### Table of minimum optical phonon frequency, estimated Vickers hardness and longitudinal speed of sound for crystals of space group Pmm2

Scope: 9 crystals of space group Pmm2. Quantities: minimum optical phonon frequency, estimated Vickers hardness and longitudinal speed of sound. Method: SevenNet-l3i5, run in SevenNet 0.13.0.

```
crystal	min. optical phonon at Γ (cm⁻¹)	estimated Vickers hardness (GPa)	longitudinal speed of sound (km/s)
Al4As3P	84.5	5.0	5.914
AlIn5As4N2	34.8	3.2	3.879
Al3GaSb2As2	53.8	3.5	4.577
Al3BAs2P2	91.5	6.4	6.372
Al5InSb2As4	38.6	3.7	4.680
AlIn5Sb2As4	33.8	2.9	3.751
Al2In2Sb3P	42.6	3.0	3.986
Al2In2Sb3As	38.3	2.6	3.760
Al3InSb2As2	44.5	3.1	4.330
```

The longitudinal speed of sound is highest for Al3BAs2P2, at 6.372 km/s, and lowest for AlIn5Sb2As4, at 3.751 km/s. The longitudinal speed of sound and the estimated Vickers hardness tend to rise together. Where the longitudinal speed of sound is higher, the estimated Vickers hardness is mostly higher. One exception is Al2In2Sb3P against AlIn5As4N2: Al2In2Sb3P has the higher longitudinal speed of sound (3.986 km/s against 3.879 km/s), yet its estimated Vickers hardness is lower (3.0 GPa against 3.2 GPa). Whether all listed crystals can be made is not established by these calculations. Some are known only on paper.